## Calculated maximum zone-centre phonon frequency without LO shift, lattice parameter a, density and minimum optical phonon frequency for crystals of space group Cmm2 that contain carbon

The maximum zone-centre phonon frequency without LO shift, lattice parameter a, density and minimum optical phonon frequency of 8 crystals of space group Cmm2 that contain carbon, calculated at the PET-MAD-S 1.6 level with UPET, are listed in the table.

```
crystal,"max. phonon at Γ, no LO shift (cm⁻¹)",a (Å),density (g/cm³),min. optical phonon at Γ (cm⁻¹)
TaSi3Ge2C2,782.5,6.15,5.759,-69
Hf3Ge2PbC2,766.1,6.79,8.834,31
Zr3Ge2PbC2,763.3,6.89,6.165,36
Ta2Si2Ge3C,750.8,8.60,8.123,38
Si3Ge2PbC2,747.7,6.22,5.622,61
HfSi3Ge2C2,745.1,6.20,5.591,73
Zn3Cd3Se2C2,673.1,7.39,6.386,-30
Zn3Cd3C2S2,651.5,7.31,5.883,21
```

The lattice parameters a range from 6.15 Å for TaSi3Ge2C2 to 8.60 Å for Ta2Si2Ge3C. A larger lattice parameter a is generally accompanied by a higher density, although the trend is not strict. One counterexample is found in Zn3Cd3Se2C2, whose lattice parameter a is larger than that of Hf3Ge2PbC2 (7.39 Å against 6.79 Å) while its density is lower (6.386 g/cm³ against 8.834 g/cm³). A negative frequency in the table is to be read as an imaginary one, and it signifies that the structure is unstable in this form.